A table of calculated formation energy and maximum zone-centre phonon frequency without LO shift for crystals of space group P-6m2 that contain silicon

Calculations with PET-OMat-S in UPET 0.3.1 gave the formation energy and maximum zone-centre phonon frequency without LO shift for 12 crystals of space group P-6m2 that contain silicon, which are tabulated below.

```
crystal,formation energy (eV/atom),"max. phonon at Γ, no LO shift (cm⁻¹)"
ZrWSi2,-0.208,445
Sc2CoSiP4,-0.261,504
Pd3Si2,-0.384,398
ZrCo6Si2Pb4,0.164,289
HfSiN2,-0.416,539
YRu3SiSn,-0.324,380
Y2Sc2Si3,-0.391,362
Cr4GaSiC2,-0.193,655
Ca3SiTe,-0.763,317
V6AlSiC4,-0.553,700
Ti4PdSi,-0.463,341
Ti2Co2SiGe,-0.263,402
```

Of the crystals listed, ZrCo6Si2Pb4 had the highest formation energy (0.164 eV/atom) and Ca3SiTe the lowest (-0.763 eV/atom). Within this set of crystals, the maximum zone-centre phonon frequency without LO shift showed no clear dependence on the formation energy. The 3 crystals that contain cobalt had a mean formation energy of -0.120 eV/atom, compared with -0.411 eV/atom for the others.